## Calculated defect formation energy and outward shift of the neighbours of aluminium vacancies

The following table holds calculated values of the defect formation energy and outward shift of the neighbours for 10 aluminium vacancies. The calculations were done with PBE in VASP.

| crystal | crystal structure | defect | defect formation energy (eV) | mean outward shift of neighbours (Å) |
|---|---|---|---|---|
| TaAl10W | P312 | Al vacancy (site 1 of 5), cell of 35 atoms | 2.141 | -0.02 |
| LuAl3O6 | R3 | Al vacancy (site 2 of 3), cell of 39 atoms | 11.142 | 0.22 |
| AlAs | zinc blende | Al vacancy, cell of 31 atoms | 3.099 | -0.10 |
| YScAlN3 | P3m1 | Al vacancy, cell of 23 atoms | 7.368 | 0.14 |
| BaAl5O9 | P6_3/mmc | Al vacancy (4-fold site), cell of 29 atoms | 12.442 | 0.22 |
| AlGa2P3 | P3m1 | Al vacancy (site 1 of 2), cell of 35 atoms | 4.942 | -0.07 |
| LaAlSi | I4_1md | Al vacancy, cell of 29 atoms | 1.195 | -0.03 |
| SrCaAl2O6 | P4/mmm | Al vacancy, cell of 29 atoms | 11.703 | 0.26 |
| AlGa3O6 | R3 | Al vacancy, cell of 39 atoms | 11.758 | 0.20 |
| Al3SbAs2 | P3m1 | Al vacancy (site 3 of 6), cell of 35 atoms | 3.245 | -0.23 |

- A tendency can be seen for the outward shift of the neighbours to be larger where the defect formation energy is higher.
- Against this tendency, the Al vacancy in Al3SbAs2 has a higher defect formation energy than the Al vacancy in LaAlSi (3.245 eV against 1.195 eV) and still a smaller outward shift of the neighbours (-0.23 Å against -0.03 Å).
- The tendency is also broken by the Al vacancy in AlGa2P3 and the Al vacancy in TaAl10W. Although a higher defect formation energy is found for the Al vacancy in AlGa2P3 (4.942 eV, compared with 2.141 eV for the Al vacancy in TaAl10W), its outward shift of the neighbours, -0.07 Å, is smaller than the -0.02 Å of the Al vacancy in TaAl10W.
- The mean defect formation energy is 11.761 eV among the 4 crystals that contain oxygen and 3.665 eV among the others.

The defects are taken as neutral, and their energies refer to atoms exchanged with the pure elements.